The table below lists the lattice parameter a, lattice parameter b and formation energy of 7 crystals of space group Pmmn that contain phosphorus, calculated with PBE+U in VASP.

```
crystal     a (Å)   b (Å)  formation energy (eV/atom)
GdCo8P5     3.528  10.420                      −0.722
GdFe8AsP4   3.578  10.613                      −0.553
Eu2Cd2SiP   4.257  14.796                      −0.429
GdNi8As2P3  3.619  10.588                      −0.544
GdNi8P5     3.606  10.425                      −0.648
GdCu8As2P3  3.840  10.834                      −0.190
EuCo8P5     3.538  10.487                      −0.684
```

As a rule, the lattice parameter a tends to be larger where the formation energy is higher. Against the tendency, the lattice parameter a of GdFe8AsP4 is smaller than that of GdNi8P5 (3.578 Å against 3.606 Å), even though GdFe8AsP4 has the higher formation energy (−0.553 eV/atom against −0.648 eV/atom). For the 3 entries that contain arsenic, the formation energy averages −0.429 eV/atom. The remaining entries average −0.621 eV/atom. At the top of the range in formation energy sits GdCu8As2P3 with −0.190 eV/atom, and at the bottom GdCo8P5 with −0.722 eV/atom.